### Maximum zone-centre phonon frequency without LO shift, mean nearest-neighbour distance and density of crystals that contain bromine

Below are 6 crystals that contain bromine. For each, the table gives maximum zone-centre phonon frequency without LO shift, mean nearest-neighbour distance and density, calculated with PBE+D4 in VASP.

```
crystal,"max. phonon at Γ, no LO shift (cm⁻¹)",mean nearest-neighbour distance (Å),density (g/cm³)
CsBr (rock salt),71,3.6500,3.63
LiAgBrCl (P3m1),242,2.5259,3.64
MgBr2 (CdI2 type),302,2.6741,3.82
CaCdBr4 (P2/m),224,2.8270,4.28
Ag3Br2Cl (P-3m1),167,2.8168,6.33
AuBr (P4_2/ncm),240,2.4867,8.41
```

In most cases, the mean nearest-neighbour distance is smaller when the maximum zone-centre phonon frequency without LO shift is higher. This is a tendency, not a law. Not every crystal fits. MgBr2 has a higher maximum zone-centre phonon frequency without LO shift than AuBr (302 cm⁻¹ against 240 cm⁻¹), but a larger mean nearest-neighbour distance (2.6741 Å against 2.4867 Å). Maximum zone-centre phonon frequency without LO shift spans from 71 cm⁻¹ for CsBr to 302 cm⁻¹ for MgBr2. So MgBr2 has the highest maximum zone-centre phonon frequency without LO shift and CsBr the lowest maximum zone-centre phonon frequency without LO shift.